### Calculated elastic constant C11, elastic constant C13 and minimum optical phonon frequency of crystals that contain nitrogen

The table lists the elastic constant C11, elastic constant C13 and minimum optical phonon frequency of 16 crystals that contain nitrogen. All values were calculated with MACE-MPA-0+D3(BJ) in MACE.

<table>
<tr><th>crystal</th><th>C11 (GPa)</th><th>C13 (GPa)</th><th>min. optical phonon at Γ (cm⁻¹)</th></tr>
<tr><td>BaSiN2 (P3m1)</td><td>76.8</td><td>29</td><td>112.4</td></tr>
<tr><td>AlNO4 (P3_121)</td><td>126.5</td><td>55</td><td>84.1</td></tr>
<tr><td>Hf3Si3N8 (P-6)</td><td>158.4</td><td>99</td><td>-176.6</td></tr>
<tr><td>YInN2 (P-4m2)</td><td>167.5</td><td>89</td><td>124.1</td></tr>
<tr><td>YScN2 (P-4m2)</td><td>175.7</td><td>116</td><td>185.1</td></tr>
<tr><td>YGaN2 (P-4m2)</td><td>193.9</td><td>109</td><td>151.6</td></tr>
<tr><td>Al2PN (P-6m2)</td><td>203.2</td><td>16</td><td>-300.7</td></tr>
<tr><td>Al2GaIn3N6 (P3m1)</td><td>228.6</td><td>85</td><td>46.6</td></tr>
<tr><td>YAlN2 (P-4m2)</td><td>236.4</td><td>130</td><td>214.1</td></tr>
<tr><td>Hf3Si3N8 (R3)</td><td>284.4</td><td>104</td><td>84.8</td></tr>
<tr><td>ScGa5N6 (R3)</td><td>290.6</td><td>85</td><td>133.1</td></tr>
<tr><td>Y2Sc2InN5 (I4mm)</td><td>372.1</td><td>100</td><td>95.2</td></tr>
<tr><td>YSc2Al2N5 (R3m)</td><td>406.8</td><td>96</td><td>113.8</td></tr>
<tr><td>ScAlGaN3 (P3m1)</td><td>447.3</td><td>111</td><td>123.7</td></tr>
<tr><td>AlGaB2N4 (P-6m2)</td><td>479.1</td><td>19</td><td>-268.2</td></tr>
<tr><td>B6PN5 (P-6m2)</td><td>721.2</td><td>10</td><td>-573.9</td></tr>
</table>

As a rule here, the elastic constant C13 is higher in crystals whose minimum optical phonon frequency is higher. Compare ScGa5N6 with Hf3Si3N8 (R3). With 133.1 cm⁻¹ against 84.8 cm⁻¹, ScGa5N6 has the higher minimum optical phonon frequency. Its elastic constant C13, however, is lower, at 85 GPa against 104 GPa.

Read a negative frequency in the table as an imaginary one. Its presence means this form of the structure is not stable.